Computed distance to the site's neighbours, change in volume per atom and maximum gap near the Fermi level for point defects in crystals that contain tin

The table below lists the distance to the site's neighbours, change in volume per atom and maximum gap near the Fermi level of 13 point defects in crystals that contain tin, all of which were calculated with r2SCAN+rVV10 in VASP 6.6.1.

\begin{tabular}{lrrrrr}
\hline
crystal & crystal structure & defect & mean distance to neighbours (Å) & change in volume (\%) & max. gap near the Fermi level (eV) \\
\hline
GeSnC2 & P3m1 & 25\% Sb & 2.15 & 4.49 & 0.841 \\
Si4SnC5 & Cm & P-doped, cell of 30 atoms & 2.16 & 3.52 & 0.809 \\
SnO & Pmn2\_1 & 25\% Bi & 2.24 & -4.50 & 0.597 \\
SnS2 & P6\_3mc & 25\% Hf & 2.54 & -0.35 & 1.478 \\
SnSe2 & CdI2 type & W-doped, cell of 27 atoms & 2.54 & -1.07 & 0.300 \\
SnSb2Te2Se2 & R3m & Li-doped, cell of 28 atoms & 2.56 & -2.13 & 0.242 \\
Ge2Sn2Se3S & Pm & 8.33\% As & 2.64 & -1.57 & 0.408 \\
Ge4SnTe4S & R3m & Sb-doped, cell of 30 atoms & 2.77 & -1.77 & 0.443 \\
GeSnSe2 & Pmn2\_1 & 25\% Bi & 2.87 & -0.78 & 0.302 \\
SnPS3 & Pc & 25\% Al & 2.95 & 2.42 & 0.954 \\
SnSb2Te4 & R-3m & Ga-doped, cell of 28 atoms & 3.04 & -2.44 & 0.267 \\
SnCl2 & Pnma & 25\% Bi & 3.05 & 3.96 & 2.032 \\
Ge2Sn2Te3Se & Pm & Bi-doped, cell of 32 atoms & 3.29 & -0.53 & 0.295 \\
\hline
\end{tabular}

The calculated change in volume per atom reaches its largest value for GeSnC2 with 25% Sb, namely 4.49 %, and its smallest for SnO with 25% Bi, namely −4.50 %. As a rule, though not without exceptions, the crystals with a larger change in volume per atom are also those with a larger maximum gap near the Fermi level. Not all crystals follow the trend, as Bi-doped Ge2Sn2Te3Se and SnO with 25% Bi show. The change in volume per atom is larger for Bi-doped Ge2Sn2Te3Se (−0.53 % versus −4.50 %), but the maximum gap near the Fermi level of Bi-doped Ge2Sn2Te3Se, 0.295 eV, is smaller than that of SnO with 25% Bi, 0.597 eV.